Table of change in volume per atom, distance to the site's neighbours and substitution energy for point defects in crystals that contain cadmium

The table lists the change in volume per atom, distance to the site's neighbours and substitution energy of 16 point defects in crystals that contain cadmium, calculated with PET-OMat-S in UPET 0.3.1.

| crystal | crystal structure | defect | change in volume (%) | mean distance to neighbours (Å) | substitution energy (eV) |
|---|---|---|---|---|---|
| ZnCdO2 | P-4m2 | Al-doped, cell of 32 atoms | −2.633 | 1.821 | −4.2 |
| CdPtF6 | R-3 | Ga-doped, cell of 32 atoms | −2.363 | 1.981 | −0.4 |
| Cr2CdS4 | spinel | Al-doped, cell of 28 atoms | −2.105 | 2.327 | −0.8 |
| CdSnPb4Te6 | P-3m1 | Ag-doped, cell of 36 atoms | −1.717 | 3.102 | 0.9 |
| Cd4SeS3 | Pmm2 | Al-doped, cell of 32 atoms | −1.421 | 2.316 | −0.6 |
| CdAl2O4 | spinel | Zn-doped, cell of 56 atoms | −1.244 | 2.004 | −1.2 |
| Cd3HgSe2S2 | Pm | Al-doped, cell of 32 atoms | −1.211 | 2.354 | −1.6 |
| CdGeAsP | R3m | S-doped, cell of 28 atoms | −0.590 | 2.523 | −1.2 |
| Mg2Zn3CdO6 | P3m1 | Ga-doped, cell of 48 atoms | −0.518 | 2.105 | −0.1 |
| ZnCdSeS | Pmm2 | Ag-doped, cell of 32 atoms | −0.455 | 2.591 | 1.3 |
| CdGeAs2 | I-42d | Al-doped, cell of 40 atoms | −0.329 | 2.472 | −0.8 |
| Cd2TeSe | R3m | Sb-doped, −1.2% biaxial strain in the (0001) plane, cell of 28 atoms | 0.210 | 2.757 | 1.5 |
| Cd3Hg2Te3Se2 | R3m | Bi-doped, cell of 30 atoms | 0.475 | 2.870 | 1.8 |
| Zn3CdTe2Se2 | Pm | Ga-doped, cell of 32 atoms | 0.716 | 2.641 | 0.7 |
| Cd2SeS | R3m | Sb-doped, cell of 28 atoms | 1.795 | 2.756 | 2.2 |
| MgCd5S6 | P3m1 | Te-doped, cell of 36 atoms | 1.891 | 2.799 | 0.6 |

The distance to the site's neighbours and the change in volume per atom tend to rise together: a larger distance to the site's neighbours usually goes with a larger change in volume per atom. Compare Ag-doped CdSnPb4Te6 and Al-doped CdGeAs2: the distance to the site's neighbours is 3.102 Å for Ag-doped CdSnPb4Te6 and 2.472 Å for Al-doped CdGeAs2, while the change in volume per atom is −1.717 % and −0.329 %. So the crystal with the larger distance to the site's neighbours here has the smaller change in volume per atom.